## Crystals of three elements, with calculated effective electron mass and minimum direct gap

Values of effective electron mass and minimum direct gap for 10 crystals of three elements. They were calculated in VASP with r2SCAN+rVV10. Before these calculations, all structures had been relaxed with HSE06+D3. Mean atomic mass does not depend on the calculations. The formula fixes it.

\begin{tabular}{lrrr}
\hline
crystal & electron mass (mₑ) & minimum direct gap (eV) & mean atomic mass (u) \\
\hline
HgH6C2 (P2\_1/c) & 0.94 & 4.6 & 26 \\
AlSbCl6 (C2/m) & 5.22 & 4.0 & 45 \\
AlSbBr6 (C2/m) & 2.29 & 3.2 & 79 \\
AlSbI6 (C2/m) & 1.20 & 2.4 & 114 \\
H7C11N (P2\_1/c) & 1.56 & 2.3 & 8 \\
YSiTe3 (P-31m) & 0.44 & 1.3 & 100 \\
ScSiTe3 (P-31m) & 0.52 & 1.2 & 91 \\
As2Te2S (R-3m) & 0.11 & 0.8 & 87 \\
P2Te2S (R-3m) & 0.10 & 0.8 & 70 \\
In2TeSe (P-3m1) & 0.11 & 0.6 & 109 \\
\hline
\end{tabular}

There is a tendency here. Crystals with a larger effective electron mass usually have a larger minimum direct gap. An example that breaks the trend is AlSbBr6, whose effective electron mass of 2.29 mₑ is larger than the 0.94 mₑ of HgH6C2, but whose minimum direct gap of 3.2 eV is smaller than the 4.6 eV of HgH6C2. For effective electron mass, the top value is 5.22 mₑ, for AlSbCl6. The bottom value is 0.10 mₑ, for P2Te2S. The 3 crystals that contain antimony have a mean effective electron mass of 2.90 mₑ. The others have a mean effective electron mass of 0.54 mₑ. Down one group: AlSbCl6 5.22 mₑ, AlSbBr6 2.29 mₑ, AlSbI6 1.20 mₑ. The effective electron mass falls at each step.